# Computed minimum optical phonon frequency and volume per atom of crystals of two elements

Below are 10 crystals of two elements. Their minimum optical phonon frequency and volume per atom come from calculations with revTPSS, run in VASP.

```
crystal           min. optical phonon at Γ (cm⁻¹)  volume per atom (Å³)
AlN (NiAs type)                            192.55                 8.516
AlN (wurtzite)                             234.62                10.506
HfO2 (P4_2/nmc)                             97.15                10.981
NiSi2 (fluorite)                           323.42                12.937
WO3 (ReO3 type)                           -278.83                14.017
PdPt (P4/mmm)                              156.47                14.753
RuSi2 (fluorite)                           271.37                14.873
NbMo2 (I4/mmm)                             202.21                16.275
BaF2 (fluorite)                            183.78                20.167
CdS (wurtzite)                              41.00                25.755
```

We find no clear trend connecting minimum optical phonon frequency and volume per atom for these crystals.

In this table, a negative phonon frequency stands for an imaginary one. An imaginary frequency means the structure is not stable in this form.